Young's modulus, longitudinal speed of sound and elastic constant C11 for a set of crystals of space group I-4 that contain arsenic

Consider 9 crystals of space group I-4 that contain arsenic. For each of them, Young's modulus, longitudinal speed of sound and elastic constant C11 were calculated with PET-OMat-S, using UPET, and the results are collected in the table.

```
crystal,Young's modulus (GPa),longitudinal speed of sound (km/s),C11 (GPa)
AlGa4As5,96.6,4.87,106
Hg2GeSnAs4,57.5,3.51,71
Zn2GeSnAs4,81.6,4.35,82
Al4SbAsP2,97.6,6.10,104
BAsO4,102.1,5.66,114
LiMnAsO4,46.0,4.66,68
Cd2GePbAs4,51.0,3.49,60
Ga5As4P,99.5,4.90,109
Be2GeSnAs4,103.4,4.92,104
```

As a rule, though not without exceptions, a higher elastic constant C11 goes together with a higher Young's modulus in this table. Against the tendency, Ga5As4P combines a higher elastic constant C11 than Be2GeSnAs4 (109 GPa against 104 GPa) with a Young's modulus that is lower (99.5 GPa against 103.4 GPa). Reading down the column, Be2GeSnAs4 has the highest Young's modulus, 103.4 GPa, and LiMnAsO4 the lowest, 46.0 GPa.

Calculations of this kind do not show whether all of these crystals can be made, and some of them exist only on paper.